**Calculated lattice parameter a, formation energy and minimum optical phonon frequency of crystals with the cubic Laves structure**

The table below lists the lattice parameter a, formation energy and minimum optical phonon frequency of 10 crystals with the cubic Laves structure, all calculated with MACE-MPA-0 in MACE.

```
crystal	a (Å)	formation energy (eV/atom)	min. optical phonon at Γ (cm⁻¹)
TaV2	7.136	-0.1267	130.95
MgZn2	7.356	-0.1200	60.23
V2W	7.010	-0.0459	117.69
ZrMo2	7.605	-0.1361	109.60
TiNi2	6.725	-0.3475	49.53
TiMo2	7.370	0.0239	119.70
ZrV2	7.356	0.0506	-26.04
HfMo2	7.549	-0.1766	101.93
ThNi2	7.354	-0.3475	58.43
Mg2Hf	8.018	0.2159	64.83
```

Of all the crystals in the table, TaV2 has the highest minimum optical phonon frequency, 130.95 cm⁻¹, and ZrV2 the lowest, -26.04 cm⁻¹. No clear connection between the formation energy and the minimum optical phonon frequency can be read from these values. For the 3 crystals that contain molybdenum, the minimum optical phonon frequency averages 110.41 cm⁻¹, whereas the remaining crystals have a mean of 65.09 cm⁻¹.

Before reading the table further, recall the convention used for phonon frequencies. A negative value stands for an imaginary frequency, so any crystal showing one cannot be stable in the structure that was computed.